Runs in VASP with LDA+SOC gave the densities of states near the Fermi level of the 10 crystals of two elements listed in the table. Structures used here came from an earlier relaxation with r2SCAN. The mean atomic mass in the table was not calculated in these runs. It follows from the formula.

```
crystal	mean atomic mass (u)	DOS within 0.2 eV of the Fermi level (states/eV per atom)
InHg (R-3m)	157.70	0.4
HfTe (NiAs type)	153.05	0.3
PdRh2 (Immm)	104.08	1.8
AlAg5 (P-62m)	94.39	0.3
NiRh2 (Immm)	88.17	1.7
VRu (CsCl type)	76.01	1.7
Cr2In (I4/mmm)	72.94	0.9
VCu (CsCl type)	57.24	1.1
Ca7La (P-6m2)	52.43	1.6
AlAs (rock salt)	50.95	0.4
```

Across these crystals, the mean atomic mass showed no clear dependence on the density of states near the Fermi level.